**Computed elastic constant C33 and bulk modulus for crystals of space group I4/mmm**

The table lists the elastic constant C33 and bulk modulus of 7 crystals of space group I4/mmm, calculated with PET-OMat-S in UPET.

```
crystal   C33 (GPa)  bulk modulus (GPa)
Ti2NbCN2        541              271.31
TaAl2Pt         157              164.10
Co4Pd           216              160.86
CoCu2           202              160.08
Be12Pt          284              131.53
Ag5Pd3          136              113.46
BaZn2B2          74               57.32
```

The elastic constant C33 ranges from 74 GPa for BaZn2B2 to 541 GPa for Ti2NbCN2. Where the elastic constant C33 is higher, the bulk modulus is mostly higher too. A counterexample is Be12Pt, whose elastic constant C33 of 284 GPa is higher than the 157 GPa of TaAl2Pt, while its bulk modulus, 131.53 GPa, is lower than the 164.10 GPa found for TaAl2Pt.